Point defects in crystals that contain arsenic: maximum gap near the Fermi level and outward shift of the neighbours

The following table contains maximum gap near the Fermi level and outward shift of the neighbours for 9 point defects in crystals that contain arsenic. The values were calculated with the unnamed plane-wave code at the PBEsol level.

```
crystal      crystal structure                                                                             defect  max. gap near the Fermi level (eV)  mean outward shift of neighbours (Å)
Ga3AsN2                 Cmc2_1                                                       As vacancy, cell of 35 atoms                                1.07                                -0.188
Al5Ga3AsP7                 R3m                                         Ga vacancy (site 2 of 3), cell of 47 atoms                                0.89                                -0.191
Al3SbAs2                  P3m1                                                As-on-Sb antisite, cell of 54 atoms                                0.74                                -0.135
Al2In3As2P3                R3m                                  Al-on-In antisite (site 1 of 3), cell of 30 atoms                                0.69                                -0.134
Ga2InAsP2                 Imm2                                                Ga-on-In antisite, cell of 30 atoms                                0.68                                -0.135
Ga3In4AsP6                  Cm                                         In vacancy (site 2 of 4), cell of 27 atoms                                0.66                                -0.261
Ga3AlAs4                 P-4m2  Ga vacancy (site 2 of 2), +1% biaxial strain in the (001) plane, cell of 31 atoms                                0.58                                -0.226
In3AsP2                   P3m1                                         In vacancy (next to 4 P), cell of 23 atoms                                0.30                                -0.225
In2CdSiAs4               I-42m                                                       As vacancy, cell of 31 atoms                                0.22                                -0.343
```

Among the crystals listed, the Al-on-In antisite in Al2In3As2P3 has the largest outward shift of the neighbours, at -0.134 Å, and the As vacancy in In2CdSiAs4 the smallest, at -0.343 Å. The outward shift of the neighbours is mostly larger where the maximum gap near the Fermi level is larger.

An exception is formed by the As vacancy in Ga3AsN2 and the Al-on-In antisite in Al2In3As2P3: the maximum gap near the Fermi level of the As vacancy in Ga3AsN2 (1.07 eV) is larger than that of the Al-on-In antisite in Al2In3As2P3 (0.69 eV), yet its outward shift of the neighbours (-0.188 Å) is smaller than that of the Al-on-In antisite in Al2In3As2P3 (-0.134 Å). A mean outward shift of the neighbours of -0.172 Å is found for the 4 crystals that contain aluminium, compared with -0.230 Å for the remainder.